For 8 elemental crystals, the table gives the elastic constant C11, volume per atom, bulk modulus and elastic constant C44 as calculated with PBE+D3(BJ). The calculations were run in GPAW 26.7.0.

| crystal | C11 (GPa) | volume per atom (Å³) | bulk modulus (GPa) | C44 (GPa) |
|---|---|---|---|---|
| Bi (Pm-3m) | 139.90 | 33.61 | 52 | 4.75 |
| Au (fcc) | 180.03 | 17.50 | 161 | 37.99 |
| Ge (Pm-3m) | 177.54 | 19.15 | 77 | 8.62 |
| Te (Pm-3m) | 111.79 | 31.11 | 58 | 1.96 |
| Al (fcc) | 132.26 | 15.82 | 87 | 44.64 |
| Te (P3_121) | 56.50 | 31.72 | 37 | 48.78 |
| Cu (fcc) | 205.42 | 11.42 | 165 | 96.40 |
| Ag (fcc) | 136.10 | 16.87 | 112 | 53.04 |

As a general tendency, the bulk modulus and the elastic constant C11 rise together: crystals whose bulk modulus is higher usually have a higher elastic constant C11. Bi and Al are one counterexample. The bulk modulus of Al (87 GPa) is higher than that of Bi (52 GPa), but the elastic constant C11 of Al (132.26 GPa) is lower than that of Bi (139.90 GPa).